Density of states near the Fermi level, work function and surface energy of films with (11-20) faces

Listed here are 9 films with (11-20) faces with their density of states near the Fermi level, work function and surface energy, calculated with PBEsol in GPAW 26.7.0.

| crystal | crystal structure | film | DOS within 0.2 eV of the Fermi level (states/eV per atom) | work function (eV) | surface energy (J/m²) |
|---|---|---|---|---|---|
| AlInCO(11-20) | P3m1 | 5.1 Å | 0.3 | 4.3 | 1.28 |
| IrRuSi4(11-20) | R-3m | 7.7 Å | 0.5 | 4.9 | 1.57 |
| Ti2CN(11-20) | R-3m | 6.0 Å | 0.6 | 3.8 | 3.48 |
| Ba2Ag2CS(11-20) | P-6m2 | 4.3 Å | 0.7 | 2.6 | 0.46 |
| TaWC(11-20) | P3m1 | 4.6 Å | 0.8 | 3.9 | 3.74 |
| Ta2C(11-20) | R-3m | 6.2 Å | 0.9 | 4.0 | 3.67 |
| TaN(11-20) | WC type | 4.4 Å | 1.0 | 4.2 | 3.54 |
| Lu(11-20) | hcp | 6.9 Å | 1.7 | 3.1 | 1.24 |
| PtIr(11-20) | R-3m | 5.5 Å | 1.8 | 5.4 | 2.74 |

The surface energy and the work function show no clear relation in this table.